**Crystals that contain platinum and their calculated volume per atom and effective hole mass**

Collected here are the volume per atom and effective hole mass of 6 crystals that contain platinum. None of the values is taken from experiment, since each was obtained in an r2SCAN+rVV10 calculation with the unnamed plane-wave code.

| crystal | volume per atom (Å³) | hole mass (mₑ) |
|---|---|---|
| PtSnSe2S2 (C2/m) | 23.3 | 0.410 |
| PtSn2Se3S3 (Cm) | 23.2 | 0.654 |
| Pt2Sn3S10 (C2/m) | 21.9 | 1.449 |
| PtSnS4 (P-3m1) | 21.0 | 0.977 |
| PtSnS4 (P2/m) | 20.9 | 0.883 |
| PtO2 (CdI2 type) | 11.3 | 2.288 |

As a rule, though not without exceptions, the crystals with a larger effective hole mass are those with a smaller volume per atom. An exception to the trend appears when Pt2Sn3S10 is compared with PtSnS4 (P2/m). The effective hole mass of Pt2Sn3S10, 1.449 mₑ, is larger than that of PtSnS4 (P2/m), 0.883 mₑ, and still its volume per atom is larger, 21.9 Å³ against 20.9 Å³. The volume per atom spans a range from 11.3 Å³ for PtO2 up to 23.3 Å³ for PtSnSe2S2.